# Calculated distance to the site's neighbours and change in volume per atom of point defects in crystals that contain sulfur

Below are the distance to the site's neighbours and change in volume per atom of 16 point defects in crystals that contain sulfur. None of these numbers comes from experiment. They were all calculated in MACE at the MACE-MPA-0 level.

| crystal | crystal structure | defect | mean distance to neighbours (Å) | change in volume (%) |
|---|---|---|---|---|
| ZnS | R3m | 20% B | 2.1727 | -6.7 |
| Zn8TeS7 | P3m1 | 4.17% Ga | 2.3424 | -0.1 |
| Zn4SeS3 | R3m | Cu-doped, cell of 32 atoms | 2.3359 | 0.0 |
| ZrSeS | Imma | P-doped, cell of 24 atoms | 2.5817 | -0.5 |
| PdPtS2 | Pmm2 | Bi-doped, cell of 32 atoms | 2.7296 | 3.2 |
| CdS | wurtzite | Ga-doped, cell of 36 atoms | 2.3497 | -1.4 |
| MgZn5Se3S3 | P3m1 | Cu-doped, cell of 36 atoms | 2.4038 | -0.2 |
| HfSnSe2S2 | C2 | Al-doped, cell of 30 atoms | 2.3342 | 0.2 |
| Ti3SeS2 | Cm | Sn-doped, cell of 36 atoms | 2.6978 | 2.5 |
| Hf2S | P6_3/mmc | Cl-doped, cell of 24 atoms | 2.7241 | 0.3 |
| NbS | WC type | 3.7% Se | 2.5813 | 0.4 |
| CuIrGeS4 | Imma | Al-doped, cell of 28 atoms | 2.4189 | -0.6 |
| In2Ag2Se3S | C2 | Cd-doped, cell of 32 atoms | 2.6561 | 0.1 |
| Mg3TeSeS | P3m1 | Sb-doped, cell of 24 atoms | 2.8990 | 2.6 |
| LaSO | Cmce | 8.33% Cl | 2.9699 | 0.6 |
| HfSnS4 | Imma | P-doped, cell of 24 atoms | 2.5823 | 0.3 |

For LaSO with 8.33% Cl the distance to the site's neighbours is 2.9699 Å. No crystal in the table goes above that. For ZnS with 20% B it is 2.1727 Å, and none goes below. The change in volume per atom and the distance to the site's neighbours tend to rise together in this table. A crystal with a larger change in volume per atom will most often have a larger distance to the site's neighbours. A few may break the pattern. Here is a case that breaks the rule. Al-doped HfSnSe2S2 has a change in volume per atom of 0.2 %, P-doped ZrSeS one of -0.5 %. So the change in volume per atom is larger for Al-doped HfSnSe2S2. Its distance to the site's neighbours is 2.3342 Å, though, and that is smaller than 2.5817 Å for P-doped ZrSeS.